## Density and band gap of crystals that contain selenium from calculation

We calculate the density and band gap of 10 crystals that contain selenium with RPBE+D3, using GPAW 26.7.0, and collect the results in the table below.

```json
[
  {"crystal": "AlInSe3", "structure": "Cc", "density (g/cm³)": 4.6, "band gap (eV)": 1.2},
  {"crystal": "InSe", "structure": "zinc blende", "density (g/cm³)": 4.5, "band gap (eV)": 0.0},
  {"crystal": "Mg2SeS", "structure": "P-4m2", "density (g/cm³)": 2.7, "band gap (eV)": 3.1},
  {"crystal": "GaSe", "structure": "P6_3mc", "density (g/cm³)": 4.8, "band gap (eV)": 0.8},
  {"crystal": "AlGaSe3", "structure": "Cc", "density (g/cm³)": 4.4, "band gap (eV)": 1.5},
  {"crystal": "GaTlTeSe", "structure": "R3m", "density (g/cm³)": 6.4, "band gap (eV)": 0.2},
  {"crystal": "Cu2TeSe", "structure": "P-6m2", "density (g/cm³)": 7.4, "band gap (eV)": 0.0},
  {"crystal": "Ga4TeSe3", "structure": "P3m1", "density (g/cm³)": 5.0, "band gap (eV)": 0.5},
  {"crystal": "SnSe2", "structure": "P6_3mc", "density (g/cm³)": 5.7, "band gap (eV)": 0.5},
  {"crystal": "Ca2SeO", "structure": "P4/mmm", "density (g/cm³)": 3.4, "band gap (eV)": 2.1}
]
```

Of all entries, Cu2TeSe shows the highest density (7.4 g/cm³) and Mg2SeS the lowest (2.7 g/cm³). The density and the band gap mostly move in opposite directions: where the density is higher, the band gap is usually smaller. Ga4TeSe3 and InSe go against the tendency. The density of Ga4TeSe3 is higher (5.0 g/cm³, compared with 4.5 g/cm³), and still its band gap is larger: 0.5 eV compared with 0.0 eV. The 3 crystals that contain tellurium have a mean density of 6.3 g/cm³. The others average 4.3 g/cm³.